### Effective electron mass and band gap across crystals that contain tellurium

Here are 6 crystals that contain tellurium. We calculated their effective electron mass and band gap with PBE, using FLEUR MaX-R8.1. Before these runs, the structures had already been relaxed, using PBEsol. The mean atomic mass is here for reference. It's fixed by the formula, not computed.

| crystal | structure | electron mass (mₑ) | mean atomic mass (u) | band gap (eV) |
|---|---|---|---|---|
| Mg3Te2Se | Imm2 | 0.183 | 68 | 2.17 |
| SrTe | rock salt | 0.344 | 108 | 1.67 |
| CdPbTe2 | P3m1 | 0.313 | 144 | 0.76 |
| K2Ag2TeSe | P4mm | 0.136 | 83 | 0.63 |
| SnPb4Te5 | I4/mmm | 0.129 | 159 | 0.45 |
| Zn2HgTe3 | P6_3mc | 0.041 | 119 | 0.34 |

- The band gap runs from 0.34 eV for Zn2HgTe3 up to 2.17 eV for Mg3Te2Se.
- Now compare the band gap with the effective electron mass. A larger band gap mostly comes with a larger effective electron mass.
- Here's an exception. The band gap of Mg3Te2Se, 2.17 eV, is larger than the 1.67 eV of SrTe. Even so, the effective electron mass of Mg3Te2Se is smaller: 0.183 mₑ, where SrTe has 0.344 mₑ.